**Computed elastic constant C11, elastic constant C12 and volume per atom for crystals that contain copper**

For 7 crystals that contain copper I ran PET-OMat-S calculations in UPET 0.3.1 to get the elastic constant C11, elastic constant C12 and volume per atom. The values are in the table.

```
crystal        structure  C11 (GPa)  C12 (GPa)  volume per atom (Å³)
CuH            rock salt      103.7        142                 7.392
CuAgN           P6_3/mmc      120.9        272                13.053
TaAlCu2           P4/mmm      204.1        122                14.016
Ti2CuRu           P4/mmm      265.1        109                14.577
Cu2Ru       antifluorite      112.9        126                15.635
Lu2Ga8Cu          P4/mmm      119.3         36                18.323
CoCu2PbSe4         I-42m       69.8         51                23.637
```

I get the smallest volume per atom for CuH (7.392 Å³) and the largest volume per atom for CoCu2PbSe4 (23.637 Å³). As a rough rule, a larger volume per atom comes with a lower elastic constant C12 in these crystals. Compare CuAgN and CuH. The volume per atom of CuAgN is larger (13.053 Å³ against 7.392 Å³), and still its elastic constant C12 is higher (272 GPa against 142 GPa).